**A table of crystals that contain oxygen and their density of states near the Fermi level and Fermi velocity**

Here are 11 crystals that contain oxygen with their density of states near the Fermi level and Fermi velocity. None of these numbers were measured. They come from LAK calculations run in VASP 6.6.1. The structures themselves were not relaxed here. That was done before, with PBEsol. The mean atomic mass is simply worked out from the chemical formula, not from the calculations.

| crystal | structure | mean atomic mass (u) | DOS within 0.2 eV of the Fermi level (states/eV per atom) | mean Fermi velocity (×10⁵ m/s) |
|---|---|---|---|---|
| YAuO2 | P3m1 | 79 | 0.229 | 3.71 |
| InAuO2 | P3m1 | 86 | 0.372 | 2.64 |
| EuSiCO | P3m1 | 52 | 0.793 | 1.84 |
| NaTiO2 | R-3m | 26 | 0.506 | 3.07 |
| FeCoO2 | P4/mmm | 37 | 0.410 | 2.09 |
| HfTiNO | R3m | 64 | 0.407 | 5.56 |
| LiBTeO | Pmm2 | 40 | 0.156 | 10.00 |
| ZrHfNO | R3m | 75 | 0.349 | 7.18 |
| Tl2CO | P3m1 | 109 | 0.197 | 4.55 |
| CaFeO2 | P4/mmm | 32 | 0.269 | 4.01 |
| CdCuO2 | P4/mmm | 52 | 0.527 | 3.66 |

There is a clear trend. A higher density of states near the Fermi level tends to come with a lower Fermi velocity. A few crystals may break it. The tendency does not hold for HfTiNO and YAuO2. With 0.407 states/eV per atom against 0.229 states/eV per atom, HfTiNO has the higher density of states near the Fermi level, but with 5.56 ×10⁵ m/s against 3.71 ×10⁵ m/s, its Fermi velocity is higher. LiBTeO has the highest Fermi velocity in the table, at 10.00 ×10⁵ m/s. EuSiCO has the lowest, at 1.84 ×10⁵ m/s.